## Computed distance to the site's neighbours, density of states near the Fermi level and change in volume per atom of point defects in crystals that contain boron

We compute the distance to the site's neighbours, density of states near the Fermi level and change in volume per atom of 6 point defects in crystals that contain boron with BEEF-vdW, using VASP 6.6.1, and collect the results in the table.

| crystal | crystal structure | defect | mean distance to neighbours (Å) | DOS within 0.4 eV of the Fermi level (states/eV per atom) | change in volume (%) |
|---|---|---|---|---|---|
| Ru2B3 | P6_3/mmc | Ag-doped, cell of 40 atoms | 2.2966 | 0.251 | 1.267 |
| Fe2B | I4/mcm | 6.25% Ga | 2.3146 | 0.735 | 2.780 |
| VB2 | P6/mmm | W-doped, cell of 24 atoms | 2.3401 | 0.417 | 1.800 |
| TiB2 | P6/mmm | 12.5% Nb | 2.4068 | 0.181 | 1.097 |
| MoB2 | P6/mmm | 12.5% Nb | 2.4277 | 0.493 | 0.618 |
| Mo3B2 | P4/mbm | Cr-doped, cell of 30 atoms | 2.5946 | 0.565 | −1.221 |

We find no clear link between the distance to the site's neighbours and the density of states near the Fermi level in this set. The density of states near the Fermi level ranges from 0.181 states/eV per atom for TiB2 with 12.5% Nb to 0.735 states/eV per atom for Fe2B with 6.25% Ga.